Point defects in crystals that contain silicon: defect formation energy, outward shift of the neighbours and maximum shift of a host atom

The table lists the defect formation energy, outward shift of the neighbours and maximum shift of a host atom of 13 point defects in crystals that contain silicon, calculated with PET-OMat-S in UPET.

| crystal | crystal structure | defect | defect formation energy (eV) | mean outward shift of neighbours (Å) | max. shift of a host atom (Å) |
|---|---|---|---|---|---|
| SiGe2 | P3m1 | Si vacancy (site 2 of 4), cell of 35 atoms | 2.379 | −0.3 | 0.6 |
| Si3C | P-4m2 | Si vacancy (next to 4 Si), cell of 31 atoms | −0.525 | −0.2 | 0.4 |
| OsSi | P2_13 | Os vacancy, cell of 31 atoms | −0.438 | −0.2 | 0.2 |
| Ti10Si3Ge3 | P-62m | Ti vacancy (5-fold site), cell of 31 atoms | 3.088 | 0.0 | 0.1 |
| WMoSi3Ge | P4mm | Mo-on-W antisite, cell of 24 atoms | −0.467 | 0.0 | 0.0 |
| ZrHf2TiSi8 | Pm | Zr-on-Hf antisite (site 2 of 2), cell of 24 atoms | −0.270 | 0.0 | 0.0 |
| W2MoSi6 | Fmmm | Mo-on-Si antisite (next to 1 Mo, 5 Si and 4 W), cell of 27 atoms | 2.584 | 0.0 | 0.1 |
| WMoSi4 | Cmmm | Si-on-Mo antisite, cell of 36 atoms | 4.780 | 0.0 | 0.1 |
| Si3Ge3N8 | P-6 | Ge vacancy, cell of 27 atoms | 8.844 | 0.1 | 0.2 |
| NiSi2 | I4/mmm | Ni-on-Si antisite, −0.75% biaxial strain in the (001) plane, cell of 24 atoms | −0.950 | 0.1 | 0.1 |
| CoIrSi4 | R-3m | Si-on-Co antisite, cell of 24 atoms | 2.686 | 0.2 | 0.2 |
| Si5C | P2/m | C vacancy, cell of 23 atoms | 0.292 | 0.3 | 1.8 |
| SiGe2C | P3m1 | Ge-on-C antisite, cell of 36 atoms | −1.538 | 0.3 | 0.3 |

No clear relation between defect formation energy and maximum shift of a host atom is apparent in this table.